# Crystals that contain tin: minimum direct gaps

Calculated minimum direct gaps for 8 crystals that contain tin. Method: PW91. Code: ABINIT 10.8.3. Crystal structures: relaxed with PBEsol first. The values here were calculated on those. Mean atomic mass here is a formula value, not an output of the runs.

```
crystal             mean atomic mass (u)  minimum direct gap (eV)
Sr2CaGa3Sn3H3 (R3)                    65                    0.643
CdSnO3 (R3c)                          56                    0.782
ZnSnO3 (R3c)                          46                    1.290
TiSnPb2O6 (Pmm2)                      68                    2.142
HfSnO4 (Cmmm)                         60                    2.351
SnC2O6 (C222)                         27                    2.413
Ge2SnO6 (C222)                        40                    2.598
Ti2SnO6 (C222)                        34                    3.631
```

Largest value of minimum direct gap is for Ti2SnO6 (3.631 eV). Smallest is for Sr2CaGa3Sn3H3 (0.643 eV). Most crystals here follow one pattern. The higher the mean atomic mass, the smaller the minimum direct gap. A few break it.

TiSnPb2O6 and CdSnO3 go against this. Mean atomic mass: 68 u for TiSnPb2O6, 56 u for CdSnO3. Minimum direct gap: 2.142 eV for TiSnPb2O6, 0.782 eV for CdSnO3. So TiSnPb2O6 has the higher mean atomic mass but the larger minimum direct gap. Same for HfSnO4 and ZnSnO3. HfSnO4 has the higher mean atomic mass, 60 u against 46 u. Its minimum direct gap of 2.351 eV is still larger than the 1.290 eV of ZnSnO3.